## Crystals that contain silicon compared by maximum zone-centre phonon frequency without LO shift, elastic constant C33 and transverse speed of sound

Here are 7 crystals that contain silicon. Their maximum zone-centre phonon frequency without LO shift, elastic constant C33 and transverse speed of sound were calculated with SevenNet-l3i5 in SevenNet.

```
crystal,structure,"max. phonon at Γ, no LO shift (cm⁻¹)",C33 (GPa),transverse speed of sound (km/s)
HgSiSnO,R3m,547,88.6,1.502
Co2IrSi6,P-3m1,398,237.8,1.733
FeCo2Si6,P-3m1,385,242.5,2.182
ScAlSiO,R-3m,714,80.2,3.088
VAlSi2S2,P4mm,409,143.8,3.151
PtSi5SnC5,P3m1,825,400.3,3.626
Mg4TiSiO8,P3m1,888,291.1,3.910
```

Where the transverse speed of sound is higher, the maximum zone-centre phonon frequency without LO shift is mostly higher as well. Compare FeCo2Si6 and HgSiSnO: the transverse speed of sound of FeCo2Si6 is higher (2.182 km/s against 1.502 km/s), while its maximum zone-centre phonon frequency without LO shift is lower (385 cm⁻¹ against 547 cm⁻¹). Mg4TiSiO8 has the highest transverse speed of sound (3.910 km/s), HgSiSnO the lowest (1.502 km/s).